The table lists 16 crystals of space group P4mm together with their formation energy and density, as calculated with PET-OMat-S in UPET. We did not calculate the mean atomic mass. It is simply worked out from the formula.

```
crystal	mean atomic mass (u)	formation energy (eV/atom)	density (g/cm³)
CaZrPt6B	146	-0.8465	14.852
TiCoIr2	123	-0.2240	14.357
MnCo2Pt	92	-0.0634	12.069
CuRuMo2	89	0.2159	10.267
Ti2Cu5AgW2	89	0.1233	10.222
Mn3Ru3Sn2	88	0.1364	9.618
TiCoCuAg	70	-0.0521	8.142
Cs2Li2Br3Cl	69	-1.8515	3.429
MnFe4Ni3Pd2	67	-0.0394	8.975
Cu2GeAsP	61	0.1587	5.643
TiAlNiRu	59	-0.6608	7.186
Nb3Ru3CN5	55	-0.1570	8.740
NbCr2RuC2	54	0.0905	7.875
MnAlCoCu	51	-0.1996	6.870
CoNi2IrSi8	49	-0.4218	5.984
SrTi2Si2	48	-0.1802	2.905
```

As a rough rule here, the higher the mean atomic mass, the higher the density. Cs2Li2Br3Cl and NbCr2RuC2 go against this. The mean atomic mass of Cs2Li2Br3Cl is higher (69 u versus 54 u), but its density, 3.429 g/cm³, is lower than the 7.875 g/cm³ of NbCr2RuC2.

Cs2Li2Br3Cl ends up less dense than NbCr2RuC2 despite its heavier atoms, because its volume per atom is 33.589 Å³ while that of NbCr2RuC2 is 11.316 Å³. The extra room per atom is enough to account for it. At the top end of the density column is CaZrPt6B (14.852 g/cm³), and at the bottom end is SrTi2Si2 (2.905 g/cm³).